Comparing crystals that contain aluminium by volumes per atom

Below are 12 crystals that contain aluminium with their volumes per atom, as calculated in VASP with rev-vdW-DF2. The mean atomic mass column is taken from the formula rather than from the calculations.

| crystal | structure | volume per atom (Å³) | mean atomic mass (u) |
|---|---|---|---|
| Al3P5N8 | Pmm2 | 11.97 | 21.7 |
| AlBP2 | Amm2 | 19.14 | 24.9 |
| AlGaB2P4 | Imm2 | 20.10 | 30.3 |
| AlFeAs2O6 | Pmm2 | 11.65 | 32.9 |
| AlGa2N3 | Imm2 | 11.23 | 34.7 |
| TaNbAl10 | P312 | 16.24 | 45.3 |
| AlInAsCl | R3m | 28.97 | 63.0 |
| TaAl2Ni | I4/mmm | 14.67 | 73.4 |
| AlSb | wurtzite | 29.85 | 74.4 |
| AlInBr4 | C2/m | 29.57 | 76.9 |
| LiAlI4 | P-4m2 | 34.13 | 90.3 |
| AlPd3Pb2Cl2 | Imm2 | 22.68 | 103.9 |

On the whole, the volume per atom and the mean atomic mass go up together: a larger volume per atom tends to come with a higher mean atomic mass. The trend breaks for AlBP2 and AlGa2N3. AlBP2 has a volume per atom of 19.14 Å³ and AlGa2N3 one of 11.23 Å³, yet the mean atomic mass is 24.9 u for AlBP2 and 34.7 u for AlGa2N3, so lower for AlBP2. The volume per atom ranges from 11.23 Å³ for AlGa2N3 up to 34.13 Å³ for LiAlI4.